# Table of distance to the site's neighbours and change in volume per atom for point defects in crystals that contain aluminium

All 20 point defects in crystals that contain aluminium in the table were calculated in VASP with PBEsol, and the distance to the site's neighbours and change in volume per atom given are the resulting values.

| crystal | crystal structure | defect | mean distance to neighbours (Å) | change in volume (%) |
|---|---|---|---|---|
| Al4NiPt2Ir | Pmm2 | 25% Cd | 2.937 | 6.4 |
| Al3CoNi2 | P-3m1 | 25% Au | 2.605 | 6.2 |
| MgAl2O4 | R3m | 25% Ge | 2.066 | 5.9 |
| Al5InN6 | P3m1 | 20% Ge | 1.936 | 4.0 |
| Al3GaO6 | R3 | 8.33% Sn | 2.171 | 3.5 |
| AlGa2SbAs2 | P3m1 | Te-doped, cell of 24 atoms | 2.737 | 3.0 |
| Al4Ni3 | R-3m | 8.33% Au | 2.667 | 2.2 |
| AlN | P6_3/mmc | Ge-doped, cell of 32 atoms | 2.039 | 1.9 |
| AlCo | NiAs type | 5.56% In | 2.645 | 1.7 |
| Al2Cu | I4/mcm | Pd-doped, cell of 24 atoms | 2.569 | 1.3 |
| AlGa2As3 | P3m1 | Se-doped, cell of 24 atoms | 2.558 | 1.0 |
| AlNi | CsCl type | Ru-doped, cell of 32 atoms | 2.520 | 1.0 |
| AlInPt | I-4m2 | 12.5% Ag, +3.6% biaxial strain in the (001) plane | 2.787 | 0.8 |
| AlIn5N6 | P3m1 | O-doped, cell of 36 atoms | 2.208 | 0.6 |
| InAlN2 | P3m1 | Co-doped, cell of 36 atoms | 1.997 | 0.2 |
| Sc3AlN | Pm-3m | Zn-doped, cell of 35 atoms | 3.081 | -0.2 |
| AlInAsP | P3m1 | Zn-doped, cell of 36 atoms | 2.442 | -0.4 |
| AlIn4Sb4As | R3m | Cd-doped, cell of 30 atoms | 2.761 | -0.5 |
| Al3Sb2As | P3m1 | Ge-doped, cell of 36 atoms | 2.450 | -1.4 |
| Al2GaSb3 | P3m1 | P-doped, cell of 24 atoms | 2.446 | -2.7 |

The distance to the site's neighbours is largest for Zn-doped Sc3AlN and smallest for Al5InN6 with 20% Ge, at 3.081 Å and 1.936 Å respectively. Set against each other, the distance to the site's neighbours and the change in volume per atom of these crystals show no clear connection. Taking only the 5 crystals that contain nitrogen, the mean distance to the site's neighbours is 2.252 Å. For the others it is 2.557 Å. The distance to the site's neighbours of Al3CoNi2 with 25% Au and of Pd-doped Al2Cu is nearly identical, at 2.605 Å and 2.569 Å, yet the change in volume per atom is 6.2 % for Al3CoNi2 with 25% Au and 1.3 % for Pd-doped Al2Cu.